**Volume per atom, formation energy, minimum optical phonon frequency and maximum zone-centre phonon frequency without LO shift for a set of crystals of space group Cm**

In this example we computed the volume per atom, formation energy, minimum optical phonon frequency and maximum zone-centre phonon frequency without LO shift of 11 crystals of space group Cm. Every calculation used MACE-MPA-0 and was run in MACE 0.3.16.

| crystal | volume per atom (Å³) | formation energy (eV/atom) | min. optical phonon at Γ (cm⁻¹) | max. phonon at Γ, no LO shift (cm⁻¹) |
|---|---|---|---|---|
| TiAlIn2SbAs3 | 28.23 | -0.178 | 36 | 302.45 |
| Al2Ga3Sb3As2 | 27.09 | -0.241 | 49 | 307.44 |
| Zn2InAgSe4 | 26.32 | -0.546 | 29 | 215.84 |
| Al5InAs3P3 | 22.81 | -0.481 | 82 | 389.74 |
| TaNb3Sb2As2 | 19.50 | -0.339 | 88 | 251.67 |
| Lu2ScNbO7 | 15.51 | -3.471 | 83 | 848.67 |
| VAlMoGe3 | 15.11 | -0.194 | 83 | 306.11 |
| W2MoSi4Ge2 | 14.06 | -0.261 | 110 | 374.83 |
| Y2TaNO8 | 12.85 | -2.302 | -302 | 1582.05 |
| Sc2InBN4 | 12.53 | -0.848 | -502 | 877.87 |
| ScGa5N6 | 12.07 | -0.693 | 122 | 668.84 |

Looking down the formation energy column, we found the largest value for TiAlIn2SbAs3 (-0.178 eV/atom) and the smallest for Lu2ScNbO7 (-3.471 eV/atom). As a rule, a higher maximum zone-centre phonon frequency without LO shift went along with a lower formation energy in this table. The rule was a tendency, and it had exceptions. Not all crystals followed this. Compared with Zn2InAgSe4, Al2Ga3Sb3As2 had a higher maximum zone-centre phonon frequency without LO shift, 307.44 cm⁻¹ against 215.84 cm⁻¹, and still a higher formation energy, -0.241 eV/atom against -0.546 eV/atom. We found a further exception when we compared VAlMoGe3 with TaNb3Sb2As2. The maximum zone-centre phonon frequency without LO shift of VAlMoGe3 was higher, at 306.11 cm⁻¹ against 251.67 cm⁻¹, while its formation energy was higher, at -0.194 eV/atom against -0.339 eV/atom. We split the table into two groups. The 3 crystals that contain scandium had a mean formation energy of -1.671 eV/atom, and the rest had a mean of -0.568 eV/atom.

Some frequencies in the table came out negative. By convention, these represented imaginary frequencies, which meant the structure could not remain stable as it was.